**Maximum atomic spin moment and density of states near the Fermi level of point defects in crystals that contain nickel**

For each of 11 point defects in crystals that contain nickel, the maximum atomic spin moment and density of states near the Fermi level were calculated with PBE in VASP and entered in the table below.

```
crystal     crystal structure                                                              defect  max. spin moment of an atom (μB)  DOS within 0.4 eV of the Fermi level (states/eV per atom)
NiRu3                   P-6m2  Mn-doped, +1% biaxial strain in the (0001) plane, cell of 36 atoms                               2.9                                                      1.064
Al2CoNi                P4/mmm                                          Fe-doped, cell of 32 atoms                               0.6                                                      0.515
Fe2Ni2CuAu                 Pm                                                              25% Zn                               2.7                                                      0.867
MgNi3C                  Pm-3m                                         C vacancy, cell of 34 atoms                               0.1                                                      0.671
FeNiP                   P-62m          Fe-on-P antisite (next to 3 Fe and 6 Ni), cell of 27 atoms                               2.9                                                      0.727
Ni3W2Si              P6_3/mmc                                        Ni vacancy, cell of 35 atoms                               0.1                                                      0.967
CoNiCu                   P3m1                                        Co vacancy, cell of 26 atoms                               1.7                                                      1.094
AlNi                CsCl type                                          Cr-doped, cell of 32 atoms                               2.8                                                      0.469
MnCoNi6                P4/mmm                                 Ni-on-Mn antisite, cell of 32 atoms                               3.4                                                      1.274
CrNiAs                  P-62m                                           P-doped, cell of 27 atoms                               2.9                                                      0.550
Fe3CoNi8                 Cmmm                          Ni vacancy (site 1 of 3), cell of 23 atoms                               2.9                                                      0.856
```

No crystal in the table exceeds the Ni-on-Mn antisite in MnCoNi6 in density of states near the Fermi level (1.274 states/eV per atom), and none falls below Cr-doped AlNi (0.469 states/eV per atom). Whether the density of states near the Fermi level is high or low tells little about the maximum atomic spin moment of these crystals.